### Ionisation energy, electron affinity and band gap for a set of sheets that contain selenium

Below are 11 sheets that contain selenium with their ionisation energy, electron affinity and band gap, all computed with r2SCAN+D3(BJ) using VASP.

```
crystal                         form  ionisation energy (eV)  electron affinity (eV)  band gap (eV)
Mg2Al2Se5               single layer                   5.143                   3.108          2.034
WSe2                    single layer                   5.309                   3.619          1.690
W2TeSe3                     2 layers                   5.328                   3.976          1.352
Mo5Te2Se8               single layer                   5.388                   3.914          1.473
In2Se3                      2 layers                   5.671                   4.413          1.258
GaSe         turned 180°, Se over Ga                   5.714                   3.642          2.072
Bi2Se3                      3 layers                   5.795                   5.042          0.753
GaIn5Te3Se3             single layer                   5.843                   3.942          1.901
ZrHf2Se5S                   2 layers                   5.956                   5.047          0.909
AlIn2Se3                single layer                   6.225                   3.790          2.435
SnSe2                       3 layers                   6.292                   5.280          1.012
```

- Sorting by electron affinity roughly reverses the order by band gap, with smaller band gaps mostly among crystals of larger electron affinity.
- Not every pair fits. Although the electron affinity of AlIn2Se3 is larger than that of Mg2Al2Se5 (3.790 eV, 3.108 eV), its band gap, 2.435 eV, is larger than the 2.034 eV of Mg2Al2Se5.
- The band gap ranges from 0.753 eV for Bi2Se3 to 2.435 eV for AlIn2Se3.